A survey of work function, density of states near the Fermi level and mean nearest-neighbour distance in films with (100) faces

Listed below are 13 films with (100) faces together with their work function, density of states near the Fermi level and mean nearest-neighbour distance, as calculated with PBEsol in GPAW 26.7.0.

```
crystal        crystal structure                    film  work function (eV)  DOS within 0.2 eV of the Fermi level (states/eV per atom)  mean nearest-neighbour distance (Å)
Ag2SnTe3(100)               Imm2                   6.8 Å               4.968                                                      0.340                                 2.71
PdSi(100)                   Pnma                  11.1 Å               4.878                                                      0.367                                 2.41
Pt2SiGe(100)              Pmn2_1                   5.4 Å               4.825                                                      0.436                                 2.41
Mn2Au5(100)                 C2/m                   4.5 Å               4.718                                                      0.459                                 2.73
LuOs2Si2(100)             I4/mmm                   4.1 Å               4.657                                                      0.980                                 2.51
CuAuBi(100)               P4/nmm                   8.4 Å               4.623                                                      0.363                                 2.68
MoAs2(100)                  C2/m                  15.8 Å               4.532                                                      0.524                                 2.54
In3Bi2Sb(100)                  –  8 Å, Bi at the surface               4.379                                                      0.512                                 3.06
Sn(100)                 I4_1/amd                  14.6 Å               4.189                                                      0.576                                 3.01
ZrGe(100)              NiAs type                   7.5 Å               4.099                                                      0.460                                 2.67
SrPd2Ge2(100)             I4/mmm                   8.7 Å               3.899                                                      0.566                                 2.61
TiTa(100)                   Cmmm                   4.9 Å               3.687                                                      1.372                                 2.72
LaMnSi(100)               P4/nmm                  10.0 Å               2.882                                                      0.809                                 2.49
```

The mean nearest-neighbour distance does not follow the work function in any recognisable way across this set.